For 8 crystals that contain aluminium, the mean nearest-neighbour distance, formation energy, density of states near the Fermi level and density were calculated with PBEsol in VASP 6.6.1 and are given in the table.

```
crystal,structure,mean nearest-neighbour distance (Å),formation energy (eV/atom),DOS within 0.2 eV of the Fermi level (states/eV per atom),density (g/cm³)
AlIn3SbN3,Pm,2.04,-0.170,0.2,6.47
Zr2ZnAl2Ni,C2/m,2.55,-0.437,0.7,6.05
Al5NiAg2,Pmm2,2.58,-0.110,0.4,5.58
AlMoN2,Pmma,2.06,-0.717,0.3,6.72
Al2InAs2N,Imm2,2.26,-0.291,0.1,4.70
AlRh3,P6_3/mmc,2.65,-0.462,0.8,10.32
HfAl2CN2,I4/mmm,1.99,-1.060,0.0,7.51
AlFeBi2O6,C2/m,1.97,-1.667,0.3,8.98
```

A higher formation energy mostly goes with a lower density in this table. The tendency does not hold for AlRh3 and HfAl2CN2. Although AlRh3 has a higher formation energy, −0.462 eV/atom against −1.060 eV/atom, its density of 10.32 g/cm³ is higher than the 7.51 g/cm³ of HfAl2CN2. The highest formation energy in the table belongs to Al5NiAg2, at −0.110 eV/atom, and the lowest to AlFeBi2O6, at −1.667 eV/atom.